# Table of formation energy, density and volume per atom for crystals of four elements

The formation energy, density and volume per atom given here for 10 crystals of four elements came from PBE calculations run in VASP 6.6.1. The mean atomic mass in the table was not a result of the calculations but followed from the formula.

```
crystal	structure	formation energy (eV/atom)	density (g/cm³)	mean atomic mass (u)	volume per atom (Å³)
Sr3TiRu2O9	Cmmm	-2.26	5.876	43.79	12.38
Ca2SnPCl3	P4/mmm	-1.53	2.903	48.03	27.47
Zr2HfSnS8	C2/m	-1.21	4.229	61.34	24.09
NiRuSiGe	Pm	-0.44	7.863	65.12	13.75
TaNb2AlCo8	Cm	-0.27	9.732	72.10	12.30
Ca3As4P2I4	P3m1	-0.28	3.529	76.11	35.82
Cs2CdPbCl6	P4/mmm	-1.53	3.920	79.81	33.81
In2Ag2Se3S	C2	-0.42	5.306	89.29	27.95
Li2AlInI6	Fm-3m	-0.64	3.555	91.71	42.84
AlGa2InSb4	Pmm2	-0.14	5.026	96.04	31.73
```

A larger volume per atom tended to go with a lower density in this table. Cs2CdPbCl6 and Ca2SnPCl3 did not fit this. The volume per atom of Cs2CdPbCl6 was larger (33.81 Å³ against 27.47 Å³), but its density, 3.920 g/cm³, was higher than the 2.903 g/cm³ of Ca2SnPCl3. Since density is the mean atomic mass divided by the volume per atom, Cs2CdPbCl6 can be denser than Ca2SnPCl3 despite its larger volume per atom. Its atoms are heavier on average: 79.81 u against 48.03 u. The 3 crystals that contain indium averaged 34.17 Å³ in volume per atom, while all other crystals averaged 22.80 Å³.